### Results for crystals that contain selenium: elastic constant C12, effective hole mass, elastic constant C11 and volume per atom

For 8 crystals that contain selenium, the elastic constant C12, effective hole mass, elastic constant C11 and volume per atom were calculated with PBEsol+D3(BJ) using SIESTA 5.4.2. The results are tabulated below.

```
crystal	structure	C12 (GPa)	hole mass (mₑ)	C11 (GPa)	volume per atom (Å³)
GaInSe2	R3m	26	0.101	81.2	25.560
Al2SeS	R3m	28	0.437	105.4	22.329
Mg2HgTe2Se	I-4m2	34	0.260	66.7	30.798
Cd4HgSe5	I-4m2	40	0.096	79.7	28.091
MgZnSe2	P3m1	45	0.362	77.8	24.156
Zn4Te3Se	P-43m	46	0.197	74.1	26.476
MgZnSe2	P6_3mc	48	0.352	81.3	24.077
Cu2Se	Pn-3m	62	0.664	55.5	22.424
```

Where the effective hole mass was larger, the volume per atom was usually smaller. Against this, Mg2HgTe2Se had a larger effective hole mass than GaInSe2 (0.260 mₑ and 0.101 mₑ), while its volume per atom was larger (30.798 Å³ and 25.560 Å³). Cu2Se had the largest effective hole mass, at 0.664 mₑ, and Cd4HgSe5 the smallest, at 0.096 mₑ.